## Computed formation energies for crystals of space group Immm

For 13 crystals of space group Immm, the formation energies were calculated with PBEsol in CP2K. The values are collected in the following table. The mean atomic mass requires no calculation, since it is determined by the formula alone.

```
crystal    formation energy (eV/atom)  mean atomic mass (u)
Co2RuSi6                       −0.410                 43.05
SiGeSn2O8                      −1.742                 38.84
TaCu2                           0.130                102.68
Y3As2P                         −1.619                 74.59
Hf3SnO8                        −3.116                 65.18
HfSi3O8                        −2.827                 32.56
Zr2HfSe6                       −1.031                 92.75
Si3SnO8                        −2.306                 27.58
K2Au3                          −0.243                133.82
MgAg2                          −0.173                 80.02
SrZn2O3                        −1.874                 44.40
Au8S                            0.291                178.65
Hf2SiGeO8                      −2.828                 48.81
```

- Of all entries, Au8S shows the highest formation energy and Hf3SnO8 the lowest, with values of 0.291 eV/atom and −3.116 eV/atom.
- The formation energy and the mean atomic mass tend to rise together: where the formation energy is higher, the mean atomic mass is mostly higher too.
- The trend does not hold for SiGeSn2O8 and Hf3SnO8. Although the formation energy of SiGeSn2O8 is higher, at −1.742 eV/atom compared with −3.116 eV/atom, its mean atomic mass is lower: 38.84 u against 65.18 u.
- Splitting the table by whether the crystals contain oxygen gives a mean formation energy of −2.449 eV/atom for those 6 and −0.436 eV/atom for the rest.